Computed volume per atom and density of selected crystals of space group P-3m1

This table collects calculated volume per atom and density for 9 crystals of space group P-3m1, obtained with PET-OMAD-S in UPET. The column for mean atomic mass follows from the formula of each crystal and does not depend on the calculations.

| crystal | volume per atom (Å³) | mean atomic mass (u) | density (g/cm³) |
|---|---|---|---|
| KAgBr2 | 28.063 | 76.69 | 4.538 |
| ZrCo2Si6 | 14.342 | 41.96 | 4.858 |
| SrCd2Si2 | 24.304 | 73.72 | 5.037 |
| Ti3Nb3Al2C4 | 12.845 | 43.69 | 5.649 |
| AlNi | 12.551 | 42.84 | 5.668 |
| Al3Ni2Ru | 12.232 | 49.90 | 6.774 |
| Ti3Mo3C2N4 | 9.931 | 42.63 | 7.127 |
| HfNbAlN3 | 10.152 | 56.73 | 9.280 |
| ZrTa2C3 | 11.441 | 81.53 | 11.832 |

The volume per atom of KAgBr2, 28.063 Å³, is the largest value in the table, and that of Ti3Mo3C2N4, 9.931 Å³, is the smallest. As a tendency, the volume per atom decreases as the density increases, so crystals with a higher density mostly show a smaller volume per atom. Compared with Ti3Mo3C2N4, ZrTa2C3 has a higher density (11.832 g/cm³ against 7.127 g/cm³) but a larger volume per atom (11.441 Å³ against 9.931 Å³), which runs against the trend. The atoms of ZrTa2C3 are heavier on average than those of Ti3Mo3C2N4, at 81.53 u against 42.63 u. This is why ZrTa2C3 is the denser of the two, even though its volume per atom is larger. For the 4 crystals that contain aluminium, the mean volume per atom comes to 11.945 Å³. The remaining crystals have a mean of 17.616 Å³.